Computed surface energy and mean nearest-neighbour distance across films with (100) faces

This table covers 17 films with (100) faces. Their surface energy and mean nearest-neighbour distance come from PET-OMAD-S calculations run in UPET 0.3.1.

| crystal | crystal structure | film | surface energy (J/m²) | mean nearest-neighbour distance (Å) |
|---|---|---|---|---|
| HfTa4C5(100) | C2/m | 13.7 Å | 3.885 | 2.14 |
| TaNbN2(100) | Imm2 | 7.2 Å | 3.322 | 2.09 |
| TiTa2W3(100) | P2/m | 11.2 Å | 3.234 | 2.65 |
| Nb2CN(100) | Imm2 | 7.5 Å | 2.824 | 2.12 |
| TaNb(100) | Cmmm | 8.2 Å | 2.561 | 2.75 |
| PtIrSi2(100) | Pmn2_1 | 5.3 Å | 2.035 | 2.35 |
| TiSi(100) | Cmmm | 10.8 Å | 1.665 | 2.62 |
| YSi(100) | Cmcm | 6.4 Å | 1.556 | 2.65 |
| InPd2(100) | Pnma | 5.6 Å | 1.351 | 2.67 |
| SnO2(100) | P4_2/mnm | 11.9 Å | 1.293 | 2.04 |
| Sc5AlN6(100) | C2/m | 13.4 Å | 1.221 | 2.14 |
| SiGeO4(100) | P-42_1m | 4.3 Å | 1.094 | 1.74 |
| Al5Ga(100) | C2/m | 6.0 Å | 1.069 | 2.84 |
| HfTiO4(100) | Pmma | 3.9 Å | 0.780 | 1.90 |
| BaSrSi4(100) | I-4m2 | 6.7 Å | 0.770 | 2.62 |
| SnP(100) | I4mm | 9.5 Å | 0.733 | 2.61 |
| Al2GaSb3(100) | Imm2 | 8.7 Å | 0.574 | 2.65 |

The surface energy and the mean nearest-neighbour distance vary here without an evident connection. At 2.84 Å, the mean nearest-neighbour distance of Al5Ga(100) is the largest in the set, and at 1.74 Å, that of SiGeO4(100) is the smallest. With almost equal surface energies of 0.780 J/m² and 0.770 J/m², the crystals HfTiO4(100) and BaSrSi4(100) still differ in mean nearest-neighbour distance, at 1.90 Å and 2.62 Å.